This table gives calculated values of the effective electron mass and band gap for 6 sheets that contain tellurium. The calculations used optB88-vdW as implemented in CP2K 2026.2. The calculations start from structures that had already been relaxed with PBE+D3(BJ).

```json
[
  {"crystal": "CdMoTeO6", "form": "2 layers", "electron mass (mₑ)": 1.10, "band gap (eV)": 3.1},
  {"crystal": "WMoTeSe3", "form": "single layer", "electron mass (mₑ)": 0.54, "band gap (eV)": 1.4},
  {"crystal": "GaInTeSe", "form": "single layer", "electron mass (mₑ)": 0.19, "band gap (eV)": 1.2},
  {"crystal": "Ga2TeSe", "form": "single layer", "electron mass (mₑ)": 0.15, "band gap (eV)": 1.2},
  {"crystal": "Bi2Sb2Te4SeS", "form": "single layer", "electron mass (mₑ)": 0.11, "band gap (eV)": 1.0},
  {"crystal": "BiSbTe2Se", "form": "2 layers", "electron mass (mₑ)": 0.11, "band gap (eV)": 0.4}
]
```

On the whole, the band gap and the effective electron mass rise together: where the band gap is larger, the effective electron mass is mostly larger too. Among these crystals, the band gap is largest for CdMoTeO6 and smallest for BiSbTe2Se, at 3.1 eV and 0.4 eV respectively.